Results for crystals of space group I-4: band gaps

The calculations used SCAN as implemented in VASP. They were carried out for 20 crystals of space group I-4. The table gives the resulting band gaps. The calculations used structures relaxed earlier with r2SCAN. Mean atomic masses come from the formulas alone. No calculation was needed for them.

| crystal | band gap (eV) | mean atomic mass (u) |
|---|---|---|
| Hg5Te4Se | 0.00 | 159.23 |
| CdHg4Te4Se | 0.00 | 150.41 |
| ZnHg4Te4Se | 0.00 | 145.71 |
| MgHg4Te4Se | 0.00 | 141.60 |
| SiSnPb2Sb4 | 0.00 | 131.03 |
| Hg2GeSnAs4 | 0.00 | 111.53 |
| Cd2SiSnAs4 | 0.36 | 83.91 |
| Ga2CdSe4 | 1.82 | 81.11 |
| In2HgS4 | 1.46 | 79.78 |
| AlGaAg2Se4 | 1.17 | 78.54 |
| LaHf2TaO8 | 4.37 | 67.07 |
| Zn4BeSe5 | 2.26 | 66.54 |
| MgCdSn2P4 | 1.19 | 62.25 |
| ScHf2TaO8 | 4.16 | 59.24 |
| BaCaW2O8 | 4.72 | 56.09 |
| Mg4BeSe5 | 3.41 | 50.11 |
| Hf2SiGeO8 | 5.11 | 48.81 |
| Zr2HfTiO8 | 3.83 | 44.73 |
| LaTiSnO6 | 0.00 | 44.61 |
| Al2CdS4 | 3.33 | 42.09 |

Taken together, the 4 crystals that contain hafnium average 4.37 eV in band gap. The remaining crystals average 1.23 eV. Where the band gap is larger, the mean atomic mass is mostly lower. Ga2CdSe4 and LaTiSnO6 go against this tendency. Ga2CdSe4 has the larger band gap, 1.82 eV against 0.00 eV. Yet its mean atomic mass is higher, 81.11 u against 44.61 u. BaCaW2O8 and Al2CdS4 likewise contradict the tendency. Of the two, BaCaW2O8 has the larger band gap (4.72 eV versus 3.33 eV). The mean atomic mass of BaCaW2O8 (56.09 u) is still higher than that of Al2CdS4 (42.09 u).